## The calculated band gaps of a set of crystals that contain tin

Using rMS-RPBEl in VASP 6.6.1, we calculated the band gaps of 8 crystals that contain tin, and the results are collected in the table below. Each structure had first been relaxed with r2SCAN+rVV10, a separate method from that used for the calculations themselves. The mean atomic mass is given by the formula of each crystal, not by the calculations.

| crystal | structure | mean atomic mass (u) | band gap (eV) |
|---|---|---|---|
| SnHCl2 | P2_1/c | 47.65 | 3.6 |
| TiNb2SnSe4S4 | C2/m | 66.38 | 0.0 |
| NbSnSe2S2 | P-3m1 | 72.28 | 0.0 |
| GeSnSe2 | Pmc2_1 | 87.32 | 0.8 |
| GeSnSe2 | Pmn2_1 | 87.32 | 0.6 |
| GeSnSe2 | P2_1/c | 87.32 | 0.9 |
| GeSnSe2 | P2_1/m | 87.32 | 0.6 |
| MoSnTe4 | P-6m2 | 120.84 | 0.0 |

The band gap and the mean atomic mass show no clear relation to each other here.